### Table of elastic constant C44 and Young's modulus for crystals that contain oxygen

The data set covers 9 crystals that contain oxygen. For each of them the elastic constant C44 and Young's modulus were calculated in VASP with AM05, and the results are listed in the table.

```
crystal	structure	C44 (GPa)	Young's modulus (GPa)
La3ZrO	Pm-3m	37.0	84
SiO2	P3_221	52.3	85
Be4Te3O	P-43m	61.4	117
SrPbO3	cubic perovskite	45.4	162
HfGeO4	I-4m2	45.8	166
LaO	rock salt	53.5	179
Sr2SiO4	I4/mmm	73.9	206
BaSnO3	cubic perovskite	96.0	240
BaZrO3	cubic perovskite	87.0	243
```

Looking at the elastic constant C44 and the Young's modulus side by side, the two tend to increase together: a higher elastic constant C44 mostly comes with a higher Young's modulus. An example that runs the other way is SiO2, whose elastic constant C44 of 52.3 GPa is higher than the 45.4 GPa of SrPbO3, while its Young's modulus, 85 GPa, is lower than the 162 GPa found for SrPbO3.